Here are 15 selenium-doped crystals, each with its change in volume per atom and distance to the site's neighbours as calculated by PBE. The calculations were run in GPAW 26.7.0.

| crystal | crystal structure | defect | change in volume (%) | mean distance to neighbours (Å) |
|---|---|---|---|---|
| S | P3_221 | Se-doped, cell of 27 atoms | -0.03 | 2.2342 |
| ZnGeAs2 | I-42d | Se-doped, cell of 32 atoms | 1.12 | 2.5789 |
| ZnCd3Te4 | P-43m | Se-doped, cell of 32 atoms | -1.21 | 2.6678 |
| SrCuP | P6_3/mmc | Se-doped, cell of 24 atoms | 1.44 | 2.5863 |
| RbCl | R-3m | Se-doped, +1% biaxial strain in the (111) plane, cell of 32 atoms | 0.87 | 3.5448 |
| NaLi2PS4 | I-4 | Se-doped, cell of 32 atoms | 1.03 | 2.2295 |
| NaBr | rock salt | Se-doped, cell of 32 atoms | 0.28 | 3.0356 |
| KCl | rock salt | Se-doped, cell of 32 atoms | 1.52 | 3.2847 |
| InAs | Imm2 | Se-doped, +3% biaxial strain in the (110) plane, cell of 32 atoms | 0.47 | 2.8275 |
| GaP | zinc blende | Se-doped, cell of 32 atoms | 1.85 | 2.5711 |
| AlTlAsP | Pmm2 | Se-doped, cell of 32 atoms | 1.82 | 2.7179 |
| Al3AsP2 | P3m1 | Se-doped, cell of 48 atoms | 0.60 | 2.5544 |
| Al2In4Sb5As | P3m1 | Se-doped, cell of 36 atoms | -0.24 | 2.7405 |
| AlP | zinc blende | Se-doped, cell of 32 atoms | 0.37 | 2.5592 |
| Al2AsP | P3m1 | Se-doped, +1.2% biaxial strain in the (0001) plane, cell of 36 atoms | -0.18 | 2.5730 |

There is no evident pattern connecting the distance to the site's neighbours with the change in volume per atom among these crystals. The crystals Se-doped ZnGeAs2 and Se-doped Al2AsP have nearly the same distance to the site's neighbours, 2.5789 Å and 2.5730 Å, yet their change in volume per atom differs clearly: 1.12 % against -0.18 %. No crystal here exceeds Se-doped GaP in change in volume per atom, which reaches 1.85 %, and none falls below Se-doped ZnCd3Te4, at -1.21 %.